The table lists band gap, mean nearest-neighbour distance and refractive index for 16 crystals of space group C2/m that contain oxygen, calculated with PBEsol in the unnamed plane-wave code.

| crystal | band gap (eV) | mean nearest-neighbour distance (Å) | long-wavelength refractive index |
|---|---|---|---|
| Lu2Si2O7 | 4.6 | 1.7360 | 1.82 |
| Al2Ga2SnO8 | 2.9 | 1.8451 | 1.90 |
| Ca3Nb2O8 | 4.0 | 1.9400 | 1.93 |
| Si3SnO8 | 3.4 | 1.8055 | 1.95 |
| Sc2Sn2O7 | 2.8 | 1.9705 | 2.01 |
| ZrO2 | 4.4 | 2.0012 | 2.08 |
| Sr4TiSnO8 | 3.3 | 2.1046 | 2.10 |
| MgNb2O6 | 3.9 | 1.8733 | 2.11 |
| ThZr2O6 | 4.4 | 2.0606 | 2.13 |
| LaYO3 | 3.9 | 2.2869 | 2.17 |
| LaCO | 2.9 | 2.0068 | 2.19 |
| Ba2LaNbO6 | 3.1 | 2.1682 | 2.22 |
| LaY2Cu3O6 | 2.5 | 1.9274 | 2.25 |
| Y2ScCu3O6 | 2.5 | 1.9066 | 2.32 |
| La2GaAg3O6 | 2.1 | 2.0898 | 2.36 |
| Ba2TaBiO6 | 2.4 | 2.1597 | 2.38 |

The table shows a tendency for the band gap to be smaller in crystals whose refractive index is higher. Against the trend, ThZr2O6, although its refractive index (2.13) is higher than that of Al2Ga2SnO8 (1.90), has a band gap of 4.4 eV, which is larger than the 2.9 eV of Al2Ga2SnO8.

The band gap is largest for Lu2Si2O7 (4.6 eV) and smallest for La2GaAg3O6 (2.1 eV). ZrO2 and Sr4TiSnO8 have nearly the same refractive index (2.08 and 2.10), but their band gap differs clearly: 4.4 eV and 3.3 eV.